### Computed mean nearest-neighbour distance and band gap for crystals that contain oxygen

Calculations with PBE+D3(BJ) in CP2K provided the mean nearest-neighbour distance and band gap of 9 crystals that contain oxygen, which are listed in the table below. The mean atomic mass requires no calculation, since it is determined by the formula alone.

\begin{tabular}{lrrr}
\hline
crystal & mean nearest-neighbour distance (Å) & band gap (eV) & mean atomic mass (u) \\
\hline
Zn3Pb2P2O2 (I4/mmm) & 2.37 & 0.00 & 78.3 \\
Ba2SrSn3O9 (P-3m1) & 2.25 & 0.28 & 57.5 \\
KNa2AuO2 (I4mm) & 2.21 & 2.07 & 52.3 \\
InAuO (Cmme) & 2.14 & 0.00 & 109.3 \\
CuSnO2 (P4mm) & 2.05 & 0.00 & 53.6 \\
MgZnO2 (Pmma) & 2.01 & 1.41 & 30.4 \\
SiO2 (fluorite) & 1.97 & 1.98 & 20.0 \\
SnSiO4 (Pmmm) & 1.89 & 1.37 & 35.1 \\
LiNO2 (Imm2) & 1.51 & 2.08 & 13.2 \\
\hline
\end{tabular}

The mean atomic mass and the band gap tend to move in opposite directions: where the mean atomic mass is higher, the band gap is mostly smaller. One counterexample is KNa2AuO2, whose mean atomic mass of 52.3 u is higher than that of MgZnO2 (30.4 u). Its band gap of 2.07 eV is nevertheless larger than the 1.41 eV found for MgZnO2.